**Point defects in crystals that contain tellurium: outward shift of the neighbours, maximum shift of a host atom and defect formation energy**

This entry collects outward shift of the neighbours, maximum shift of a host atom and defect formation energy of 10 point defects in crystals that contain tellurium. We calculated everything with PBEsol, using VASP.

| crystal | crystal structure | defect | mean outward shift of neighbours (Å) | max. shift of a host atom (Å) | defect formation energy (eV) |
|---|---|---|---|---|---|
| Bi3SbTe6 | – | Bi vacancy (site 3 of 3), sheet, cell of 19 atoms | 0.20 | 2.56 | 2.014 |
| InSbTe3 | – | Te vacancy (next to 2 In and 1 Sb), sheet, cell of 19 atoms | 0.15 | 0.27 | 1.114 |
| Sc2Sb2Te3Se3 | – | Te-on-Sb antisite (6-fold site), sheet, cell of 20 atoms | 0.13 | 0.52 | 0.684 |
| Zn5Te3Se2 | R3m | Te-on-Se antisite (site 1 of 2), cell of 30 atoms | 0.13 | 0.13 | 0.444 |
| SnPbTe2 | Cmmm | Pb-on-Sn antisite, −1% biaxial strain in the (110) plane, cell of 32 atoms | 0.04 | 0.04 | −0.156 |
| ZnCu2GeTe4 | I-42m | Cu-on-Ge antisite, −0.5% biaxial strain in the (001) plane, cell of 32 atoms | −0.12 | 0.13 | 0.437 |
| ZnCd5Te3Se3 | Cm | Se-on-Te antisite (next to 3 Cd and 1 Zn), cell of 36 atoms | −0.13 | 0.16 | −0.431 |
| Mg4TeSe3 | Cm | Mg vacancy (site 1 of 4), cell of 31 atoms | −0.21 | 0.53 | 4.643 |
| Mg2CdHgTe4 | Pm | Mg vacancy (site 2 of 2), cell of 31 atoms | −0.29 | 0.33 | 3.562 |
| ZnHgTeSe | P3m1 | Se vacancy, cell of 35 atoms | −0.37 | 0.74 | 1.941 |

The maximum shift of a host atom of the Bi vacancy in Bi3SbTe6 is largest in the table at 2.56 Å, while that of the Pb-on-Sn antisite in SnPbTe2 is smallest at 0.04 Å. Roughly speaking, maximum shift of a host atom follows defect formation energy: a higher defect formation energy mostly goes with a larger maximum shift of a host atom. Not every pair follows it. For the Mg vacancy in Mg4TeSe3 the defect formation energy is 4.643 eV and for the Bi vacancy in Bi3SbTe6 it is 2.014 eV, but the maximum shift of a host atom of the Mg vacancy in Mg4TeSe3 (0.53 Å) is smaller than that of the Bi vacancy in Bi3SbTe6 (2.56 Å). On average, the maximum shift of a host atom is 1.12 Å for the 3 crystals that contain antimony and 0.29 Å for the others.

We treat the defects as neutral and give their energies for exchange of atoms with the pure elements.